# Calculated values of minimum direct gaps for crystals of four elements

I computed the minimum direct gaps of 8 crystals of four elements at the LDA level with GPAW, and the table below summarizes the values. Prior to these calculations, the crystal structures were relaxed with PBE. I derived the mean atomic mass from the chemical formula, not from the calculations.

```
crystal     structure  minimum direct gap (eV)  mean atomic mass (u)
Li8SiGeO8        Amm2                      4.4                    16
Al3Ga3As5N       Pmm2                      0.4                    57
GaIn2BN4           Cm                      0.4                    46
YGaIn2O6           R3                      2.1                    48
HfSnPb2O6       Fm-3m                      2.4                    81
ZnGa4CdO8       F-43m                      1.8                    42
YSc2InN4         P2/m                      0.7                    44
InAgMo2O8         I-4                      0.8                    45
```

I could not identify a clear trend linking the mean atomic masses to the minimum direct gaps in this set. Separating the 3 crystals that contain nitrogen from the rest gives mean minimum direct gaps of 0.5 eV and 2.3 eV, respectively. Calculations of this kind cannot tell whether every crystal listed here can be synthesised, and some are known only as computed structures.